For each of 7 crystals of space group Amm2 that contain oxygen, the workflow calculated the density, volume per atom, degree of spin polarisation near the Fermi level and density of states near the Fermi level with PBEsol, using VASP. The results are collected in the following table.

| crystal | density (g/cm³) | volume per atom (Å³) | degree of spin polarisation (%) | DOS within 0.2 eV of the Fermi level (states/eV per atom) |
|---|---|---|---|---|
| MoPbSeO3 | 6.573 | 18.11 | 13.5 | 0.22 |
| RuPbTeO3 | 8.037 | 16.66 | 1.9 | 0.55 |
| RuPbSeO3 | 7.723 | 15.60 | 13.3 | 0.65 |
| RuPbSO3 | 7.399 | 14.52 | 6.4 | 0.71 |
| InCuSn2O6 | 6.279 | 13.54 | 70.9 | 0.32 |
| KYCu2O4 | 5.027 | 13.17 | 15.2 | 0.26 |
| VMoO5 | 4.410 | 12.20 | 58.5 | 0.40 |

The two properties tend to move in opposite directions: where the degree of spin polarisation near the Fermi level is higher, the density is usually lower. A counterexample appears with RuPbSeO3 and RuPbSO3: with 13.3 % against 6.4 %, RuPbSeO3 has the higher degree of spin polarisation near the Fermi level, and still its density is higher, at 7.723 g/cm³ compared with 7.399 g/cm³.